## Worked example: band gap and electron affinity of films that contain indium

For this exercise we calculated the band gap and electron affinity of 10 films that contain indium with LDA, using SIESTA, and collected the results in the table.

| crystal | crystal structure | film | band gap (eV) | electron affinity (eV) |
|---|---|---|---|---|
| AlGaInAs3(11-20) | P3m1 | 6.1 Å | 0.3 | 4.934 |
| In2SbAs(110) | – | 9 Å, As at the surface | 0.7 | 4.328 |
| Al2Ga2In2As3P3(100) | – | 8 Å, P at the surface | 1.1 | 4.190 |
| InP(10-10) | wurtzite | 7.3 Å | 1.3 | 4.048 |
| Al2Ga2In2Sb3As3(100) | – | 8 Å, Sb at the surface | 0.4 | 4.034 |
| GaInSbAs(11-20) | R3m | 8.5 Å | 0.8 | 4.030 |
| ScInCdO4(11-20) | R3m | 8.5 Å | 1.6 | 4.023 |
| In2SbP(11-20) | P3m1 | 4.3 Å | 1.6 | 3.731 |
| InAs(110) | zinc blende | 4.4 Å | 1.5 | 3.715 |
| AlInSbN(11-20) | R3m | 3.8 Å | 1.6 | 3.665 |

In most cases, the crystal with the larger band gap has the smaller electron affinity. A counterexample is found in Al2Ga2In2As3P3(100) and Al2Ga2In2Sb3As3(100): 1.1 eV against 0.4 eV in band gap, so Al2Ga2In2As3P3(100) has the larger band gap, but 4.190 eV against 4.034 eV in electron affinity, so its electron affinity is larger. One more exception: the band gap is larger for InP(10-10) (1.3 eV) than for GaInSbAs(11-20) (0.8 eV), but the electron affinity of InP(10-10), 4.048 eV, is larger than the 4.030 eV found for GaInSbAs(11-20). If we take only the 4 crystals that contain gallium, we find a mean band gap of 0.7 eV, compared with 1.4 eV for all others.